Each of the 8 crystals of space group P-4m2 in the table was calculated with LDA in CP2K, and the columns give the resulting elastic constant C13, estimated Vickers hardness and elastic constant C12.

| crystal | C13 (GPa) | estimated Vickers hardness (GPa) | C12 (GPa) |
|---|---|---|---|
| Al2GaInSb4 | 40.0 | 4.50 | 22.62 |
| In2SbAs | 41.1 | 3.71 | 25.46 |
| Al2SbAs | 47.0 | 5.56 | 25.20 |
| Ga2SbP | 48.5 | 6.35 | 25.31 |
| Al3BP2N2 | 113.7 | 15.14 | 41.62 |
| SiC3 | 143.7 | 42.91 | 22.23 |
| Ga2SbAs | 44.7 | 5.75 | 24.50 |
| AlInAs2 | 51.2 | 5.20 | 29.69 |

The elastic constant C13 generally follows the estimated Vickers hardness: a higher estimated Vickers hardness mostly comes with a higher elastic constant C13. Ga2SbAs has a higher estimated Vickers hardness than AlInAs2 (5.75 GPa against 5.20 GPa), yet its elastic constant C13 is lower: 44.7 GPa against 51.2 GPa. The highest estimated Vickers hardness in the table belongs to SiC3 (42.91 GPa), the lowest to In2SbAs (3.71 GPa).